## Films with (10-10) faces, with calculated surface energy and mean nearest-neighbour distance

The following 10 films with (10-10) faces were calculated with PET-MAD-S 1.6 in UPET, and the table reports their surface energy and mean nearest-neighbour distance.

\begin{tabular}{lrrrr}
\hline
crystal & crystal structure & film & surface energy (J/m²) & mean nearest-neighbour distance (Å) \\
\hline
CuPtSn2(10-10) & P-3m1 & 3.5 Å & 0.93 & 2.6155 \\
Ca3Ag3AsP2(10-10) & P-62m & 12.1 Å & 1.05 & 2.7132 \\
NbAl2Ru3(10-10) & P-3m1 & 15.0 Å & 2.93 & 2.5798 \\
Ta2NbN3(10-10) & P-62m & 9.0 Å & 3.25 & 2.0438 \\
RhRu2(10-10) & CdI2 type & 11.7 Å & 2.94 & 2.5824 \\
Hg2SeS(10-10) & P6\_3mc & 3.8 Å & 0.18 & 2.5017 \\
GaSe(10-10) & NiAs type & 16.3 Å & 0.27 & 2.6842 \\
CuCl(10-10) & wurtzite & 9.9 Å & -0.04 & 2.2551 \\
Ga6SbAs5(10-10) & P31m & 18.2 Å & 0.59 & 2.4585 \\
Ti2NbAl3(10-10) & P-3m1 & 15.6 Å & 2.12 & 2.6532 \\
\hline
\end{tabular}

The mean nearest-neighbour distances range from 2.0438 Å for Ta2NbN3(10-10) to 2.7132 Å for Ca3Ag3AsP2(10-10). In this set of crystals, the mean nearest-neighbour distance shows no clear dependence on the surface energy.